## Table of work function and density of states near the Fermi level, films with (0001) faces

Calculated work function and density of states near the Fermi level for 10 films with (0001) faces follow. Method: r2SCAN, program: VASP 6.6.1. These calculations start from structures relaxed with PBE.

\begin{tabular}{lrrrr}
\hline
crystal & crystal structure & film & work function (eV) & DOS within 0.2 eV of the Fermi level (states/eV per atom) \\
\hline
Ti2O3(0001) & R-3c & 4.7 Å & 3.2 & 0.67 \\
Zr(0001) & – & 8 Å, Zr at the surface & 3.4 & 1.18 \\
Lu(0001) & hcp & 21.9 Å & 3.5 & 1.97 \\
Li3Al2(0001) & R-3m & 14.1 Å & 4.3 & 0.44 \\
NbGe2(0001) & P6\_222 & 11.4 Å & 4.3 & 0.73 \\
In3Ni2(0001) & P-3m1 & 5.4 Å & 4.4 & 0.68 \\
Ag(0001) & R-3m & 21.8 Å & 4.4 & 0.29 \\
Ag3As(0001) & P6\_3/mmc & 4.8 Å & 4.5 & 0.30 \\
Ru3Re(0001) & P6\_3/mmc & 8.7 Å & 5.0 & 1.16 \\
Pd2Rh(0001) & CdI2 type & 20.2 Å & 5.1 & 1.93 \\
\hline
\end{tabular}

In this set, density of states near the Fermi level does not follow work function in any clear way. At the top of the density of states near the Fermi level range is Lu(0001) with 1.97 states/eV per atom. At the bottom is Ag(0001) with 0.29 states/eV per atom.